This table contains calculated band gaps for 11 crystals of space group P3_121. Method: HSE06@PBE. Code: GPAW. All calculations use structures previously relaxed with r2SCAN. Unlike the other columns, the mean atomic mass requires no calculation beyond the formula.

| crystal | band gap (eV) | mean atomic mass (u) |
|---|---|---|
| HgSe | 1.607 | 140 |
| AlSbO4 | 4.654 | 35 |
| InPO4 | 5.002 | 35 |
| AlAsO4 | 6.203 | 28 |
| InAsO4 | 4.240 | 42 |
| InSbO4 | 3.403 | 50 |
| B2O3 | 8.533 | 14 |
| InNO4 | 3.629 | 32 |
| BNO4 | 7.936 | 15 |
| BAsO4 | 6.464 | 25 |
| Te | 0.693 | 128 |

Crystals with a larger band gap tend to have a lower mean atomic mass. A deviation: AlSbO4 has band gap 4.654 eV and mean atomic mass 35 u, while InNO4 has band gap 3.629 eV and mean atomic mass 32 u. Although the band gap of AlSbO4 is larger, its mean atomic mass is higher.